Tabulated are calculated density of states near the Fermi level and net spin moment per atom (r2SCAN, VASP) for 6 films that contain calcium. Structures were relaxed beforehand with PBEsol.

| crystal | crystal structure | film | DOS within 0.2 eV of the Fermi level (states/eV per atom) | net moment per atom (μB) |
|---|---|---|---|---|
| CaMnSn(100) | P4/nmm | 8.9 Å | 0.690 | 1.392 |
| CaMn2P2(11-20) | P-3m1 | 7.5 Å | 0.628 | 1.191 |
| CaMn2Ge2(100) | I4/mmm | 7.9 Å | 0.601 | 1.298 |
| CaCo2As2(101) | I4/mmm | 3.7 Å | 0.576 | 0.437 |
| Ca3Co6Sb2As4(101) | – | 11 Å, Sb at the surface | 0.573 | 0.266 |
| CaCo2P2(100) | I4/mmm | 5.7 Å | 0.462 | 0.000 |

Crystals with a higher density of states near the Fermi level mostly have a larger net spin moment per atom as well. The trend does not hold for CaMn2P2(11-20) and CaMn2Ge2(100): with a higher density of states near the Fermi level (0.628 states/eV per atom against 0.601 states/eV per atom), CaMn2P2(11-20) has a smaller net spin moment per atom (1.191 μB against 1.298 μB). The mean density of states near the Fermi level is 0.640 states/eV per atom for the 3 crystals that contain manganese and 0.537 states/eV per atom for all others.